## The formation energy, mean nearest-neighbour distance and density of crystals of space group P3m1 from calculations

We use GPAW 26.7.0 with r2SCAN to calculate the formation energy, mean nearest-neighbour distance and density of 9 crystals of space group P3m1. The table shows the results. The formula of each crystal fixes its mean atomic mass, so this column is not a result of the calculations. Calculations of this kind do not show whether all of these crystals can be made, and some of them exist only on paper.

```json
[
  {"crystal": "Si5C3", "formation energy (eV/atom)": 0.1103, "mean nearest-neighbour distance (Å)": 1.91, "mean atomic mass (u)": 22.06, "density (g/cm³)": 3.0},
  {"crystal": "Cd2PCl", "formation energy (eV/atom)": -0.4949, "mean nearest-neighbour distance (Å)": 2.54, "mean atomic mass (u)": 72.81, "density (g/cm³)": 4.3},
  {"crystal": "LiAlTe2", "formation energy (eV/atom)": -0.7018, "mean nearest-neighbour distance (Å)": 2.77, "mean atomic mass (u)": 72.28, "density (g/cm³)": 4.5},
  {"crystal": "InBPN", "formation energy (eV/atom)": -0.2396, "mean nearest-neighbour distance (Å)": 1.82, "mean atomic mass (u)": 42.65, "density (g/cm³)": 5.1},
  {"crystal": "Cd2SeS", "formation energy (eV/atom)": -0.7815, "mean nearest-neighbour distance (Å)": 2.57, "mean atomic mass (u)": 83.96, "density (g/cm³)": 5.2},
  {"crystal": "GaIn3Sb2As2", "formation energy (eV/atom)": -0.2494, "mean nearest-neighbour distance (Å)": 2.66, "mean atomic mass (u)": 100.94, "density (g/cm³)": 5.5},
  {"crystal": "ScAlInN3", "formation energy (eV/atom)": -1.0559, "mean nearest-neighbour distance (Å)": 2.18, "mean atomic mass (u)": 38.13, "density (g/cm³)": 5.9},
  {"crystal": "Ti2NbW3N6", "formation energy (eV/atom)": -0.8840, "mean nearest-neighbour distance (Å)": 2.16, "mean atomic mass (u)": 68.68, "density (g/cm³)": 11.4},
  {"crystal": "HfTi2W3N6", "formation energy (eV/atom)": -0.9205, "mean nearest-neighbour distance (Å)": 2.17, "mean atomic mass (u)": 75.82, "density (g/cm³)": 12.3}
]
```

At 12.3 g/cm³, the density of HfTi2W3N6 is the highest density in the table. The lowest density belongs to Si5C3, with 3.0 g/cm³. Crystals with a higher density tend to have a lower formation energy.

InBPN does not follow this trend. Its density is higher than that of Cd2PCl (5.1 g/cm³ against 4.3 g/cm³), but its formation energy is higher (-0.2396 eV/atom against -0.4949 eV/atom). The density is almost the same for InBPN (5.1 g/cm³) and Cd2SeS (5.2 g/cm³). Their formation energies, -0.2396 eV/atom and -0.7815 eV/atom, are clearly different. The 4 crystals that contain nitrogen have a mean density of 8.7 g/cm³, while the others average 4.5 g/cm³.